# Films with (11-20) faces that contain oxygen: calculated mean nearest-neighbour distance, band gap and ionisation energy

Here you find 8 films with (11-20) faces that contain oxygen with their mean nearest-neighbour distance, band gap and ionisation energy, each calculated with PBEsol in Quantum ESPRESSO.

\begin{tabular}{lrrrrr}
\hline
crystal & crystal structure & film & mean nearest-neighbour distance (Å) & band gap (eV) & ionisation energy (eV) \\
\hline
KClO3(11-20) & R3m & 8.6 Å & 1.76 & 5.291 & 6.48 \\
Al2O3(11-20) & R3m & 4.5 Å & 1.77 & 2.886 & 6.44 \\
Al3GaO6(11-20) & R-3 & 7.3 Å & 1.81 & 3.039 & 7.32 \\
TiZnO3(11-20) & R-3 & 7.6 Å & 1.88 & 2.986 & 6.97 \\
ZnGaTlO4(11-20) & R3m & 5.1 Å & 1.94 & 0.693 & 5.88 \\
LiBiO3(11-20) & R-3c & 10.8 Å & 1.95 & 0.171 & 7.33 \\
ZnCdO2(11-20) & R3m & 8.4 Å & 1.97 & 0.754 & 5.71 \\
Ba2SO(11-20) & R-3m & 4.1 Å & 2.55 & 2.349 & 3.85 \\
\hline
\end{tabular}

The band gap is largest for KClO3(11-20), at 5.291 eV, and smallest for LiBiO3(11-20), at 0.171 eV. You can see a tendency for the mean nearest-neighbour distance to be smaller where the band gap is larger. Compare Ba2SO(11-20) and ZnGaTlO4(11-20): the band gap is 2.349 eV for Ba2SO(11-20) and 0.693 eV for ZnGaTlO4(11-20), while the mean nearest-neighbour distance is 2.55 Å and 1.94 Å. So Ba2SO(11-20) has the larger band gap but a larger mean nearest-neighbour distance.